Using r2SCAN+rVV10 in the unnamed plane-wave code, effective hole mass and minimum direct gap were calculated for 7 crystals of four elements, and the table gives the results. The crystal structures were relaxed beforehand with another method, PBEsol.

```
crystal    structure  hole mass (mₑ)  minimum direct gap (eV)
BaHfAl2O6     P4/mmm             2.1                     3.02
Sr2TiGeO6      P-3m1             1.8                     2.91
La2ScInO6     P2_1/c             1.2                     4.84
BaSc2HfO6     P4/mmm             1.1                     2.01
ZnHgPb2S4         Cm             1.0                     1.17
BaHfIn2O6     P4/mmm             0.7                     2.19
Ti2SnPbO6     P4/mmm             0.4                     1.48
```

Of the crystals in the table, BaHfAl2O6 has the largest effective hole mass, 2.1 mₑ, and Ti2SnPbO6 the smallest effective hole mass, 0.4 mₑ. On the whole, the crystals with a larger minimum direct gap are also those with a larger effective hole mass, with some exceptions. Against the trend, the effective hole mass of La2ScInO6 (1.2 mₑ) is smaller than that of BaHfAl2O6 (2.1 mₑ), even though the minimum direct gap of La2ScInO6 is larger, 4.84 eV against 3.02 eV.